Calculation setup: PBE, code GPAW. The table gives effective electron mass and minimum direct gap for 7 crystals of space group P4mm that contain oxygen. All calculations use structures relaxed previously with PBEsol. Unlike the other columns, mean atomic mass follows from the formula and was not calculated. Caveat: the calculations say nothing about synthesis. Some of these crystals exist only on paper.

```
crystal    electron mass (mₑ)  minimum direct gap (eV)  mean atomic mass (u)
Ca2ZrTiO6                0.78                      3.1                 31.52
Mg2ZrTiO6                0.50                      3.2                 28.37
TiGe2SnO6                0.48                      2.5                 40.78
PbZrO3                   0.33                      2.6                 69.28
ZrHfPb2O6                0.32                      2.5                 78.01
HfPbO3                   0.31                      2.6                 86.74
WTeO6                    0.25                      1.2                 50.93
```

The largest minimum direct gap in the table belongs to Mg2ZrTiO6 (3.2 eV), the smallest to WTeO6 (1.2 eV). There is a positive tendency between effective electron mass and minimum direct gap. Where the effective electron mass is larger, the minimum direct gap is mostly larger too. The tendency breaks for TiGe2SnO6 and HfPbO3. Although the effective electron mass of TiGe2SnO6 (0.48 mₑ) is larger than that of HfPbO3 (0.31 mₑ), the minimum direct gap of TiGe2SnO6 (2.5 eV) is smaller than that of HfPbO3 (2.6 eV). Splitting the table, the 4 crystals that contain zirconium average 2.9 eV in minimum direct gap, against 2.1 eV for all others.